### Table of band gaps for crystals of space group Pm that contain nitrogen

Using GPAW 26.7.0 and PBEsol, we calculated the band gaps for 17 crystals of space group Pm that contain nitrogen, and the table shows the results. The structures themselves were not relaxed in these calculations. That step had been done earlier with r2SCAN. The mean atomic mass is not a calculated result. It follows directly from each crystal's formula.

\begin{tabular}{lrr}
\hline
crystal & band gap (eV) & mean atomic mass (u) \\
\hline
Hf6CN3 & 0.0 & 112.50 \\
ZrHfTiRuN4 & 0.0 & 59.33 \\
Al4SbPN2 & 0.0 & 36.08 \\
Sc3Ga2In2AsN8 & 0.0 & 43.18 \\
NbW2CN2 & 0.0 & 83.44 \\
In3BN4 & 0.2 & 51.41 \\
Sc3In2As3N8 & 0.5 & 43.83 \\
YScAlN3 & 0.5 & 33.81 \\
Ge3Sn3N8 & 0.7 & 49.01 \\
YScInN3 & 1.1 & 48.45 \\
Sc3Ga3In2N8 & 1.3 & 42.86 \\
Al3InN4 & 2.1 & 31.47 \\
Si2SnN4 & 2.2 & 32.99 \\
Si4GeSnN8 & 2.8 & 29.70 \\
Si3Ge3N8 & 3.3 & 29.59 \\
Si2GeN4 & 3.7 & 26.40 \\
Si5GeN8 & 4.0 & 23.22 \\
\hline
\end{tabular}

A larger band gap mostly comes with a lower mean atomic mass. The trend does not hold for Ge3Sn3N8 and Al4SbPN2. With 0.7 eV against 0.0 eV, Ge3Sn3N8 is the one whose band gap is larger, but its mean atomic mass is higher (49.01 u against 36.08 u). On average, the band gap is 3.2 eV for the 5 crystals that contain silicon and 0.5 eV for the others. With PBEsol, calculated band gaps are usually lower than the measured ones.